Volume per atom, formation energy and maximum zone-centre phonon frequency without LO shift of crystals of four elements: calculated values

For each of 16 crystals of four elements, the table gives the volume per atom, formation energy and maximum zone-centre phonon frequency without LO shift as calculated with PBEsol in GPAW 26.7.0.

```
crystal             volume per atom (Å³)  formation energy (eV/atom)  max. phonon at Γ, no LO shift (cm⁻¹)
BaScGeH (P-6m2)                   21.980                      -0.591                                 745.9
KNa2TlF6 (Fm-3m)                  19.145                      -2.196                                 503.8
KNa2BiF6 (Fm-3m)                  20.569                      -2.368                                 486.8
Cs2GeCS (P-6m2)                   26.352                       0.312                                 468.5
LiMgPtSn (F-43m)                  16.534                      -0.680                                 351.9
Zn2PbSeS2 (I-4m2)                 24.612                      -0.534                                 288.6
CaMgHfGe2 (Cmmm)                  20.301                      -0.527                                 288.4
In2CuSbS2 (I-4m2)                 24.857                      -0.280                                 285.1
Cd2HgTeS2 (P3m1)                  27.740                      -0.417                                 278.6
KMnAgS2 (I-4m2)                   21.841                      -0.594                                 265.4
Hg2PbSeS2 (I-4m2)                 29.596                      -0.228                                 243.7
GaIn3Sb2As2 (Cm)                  29.681                      -0.146                                 242.8
BaCdSbF (P4/nmm)                  25.084                      -1.805                                 226.3
Tl2CdGeTe4 (I-42m)                30.165                      -0.219                                 213.1
HgPbTeSe (P3m1)                   35.770                      -0.152                                 145.4
SnPbTeSe (R3m)                    29.522                      -0.398                                 122.5
```

The maximum zone-centre phonon frequency without LO shift and the volume per atom tend to move in opposite directions in this set. Against this trend, Cs2GeCS has a volume per atom of 26.352 Å³, which is larger than the 21.841 Å³ of KMnAgS2, although its maximum zone-centre phonon frequency without LO shift of 468.5 cm⁻¹ is higher than the 265.4 cm⁻¹ of KMnAgS2. I split the table into the 4 crystals that contain tellurium and the others. The mean maximum zone-centre phonon frequency without LO shift is 189.9 cm⁻¹ in the first group and 366.4 cm⁻¹ in the second. Of the crystals in the table, BaScGeH has the highest maximum zone-centre phonon frequency without LO shift, at 745.9 cm⁻¹, and SnPbTeSe has the lowest maximum zone-centre phonon frequency without LO shift, at 122.5 cm⁻¹.